For 10 films with (001) faces, the ionisation energy, electron affinity, band gap and surface energy were calculated with PBE, using CP2K 2026.2, and the results are collected in the following table.

| crystal | crystal structure | film | ionisation energy (eV) | electron affinity (eV) | band gap (eV) | surface energy (J/m²) |
|---|---|---|---|---|---|---|
| NaBr(001) | rock salt | 6.0 Å | 6.7 | 2.4 | 4.298 | 0.129 |
| Cs2CdF4(001) | I4/mmm | 22.3 Å | 5.5 | 1.5 | 3.957 | 0.112 |
| PbSe(001) | rock salt | 6.2 Å | 4.5 | 3.3 | 1.237 | 0.136 |
| GeSnO4(001) | P2_1/c | 5.0 Å | 7.5 | 6.7 | 0.818 | 1.176 |
| SrTe2(001) | Pa-3 | 4.0 Å | 3.8 | 2.5 | 1.339 | 0.331 |
| HfO2(001) | I4_1/amd | 5.2 Å | 5.9 | 1.9 | 4.005 | 1.249 |
| ZrO2(001) | rutile | 8.1 Å | 5.2 | 2.2 | 3.008 | 1.755 |
| ZnP2(001) | P2_1/c | 3.7 Å | 5.4 | 4.6 | 0.883 | 0.525 |
| MgF2(001) | rutile | 7.7 Å | 7.8 | 1.8 | 6.005 | 0.982 |
| YNbO4(001) | P2/c | 10.5 Å | 7.2 | 3.8 | 3.409 | 0.827 |

In general, a larger band gap goes together with a smaller electron affinity. NaBr(001) and Cs2CdF4(001) form an exception: with band gap values of 4.298 eV and 3.957 eV, the electron affinity of NaBr(001) (2.4 eV) is larger than that of Cs2CdF4(001) (1.5 eV). Of the crystals listed, MgF2(001) has the largest band gap, 6.005 eV, and GeSnO4(001) the smallest, 0.818 eV.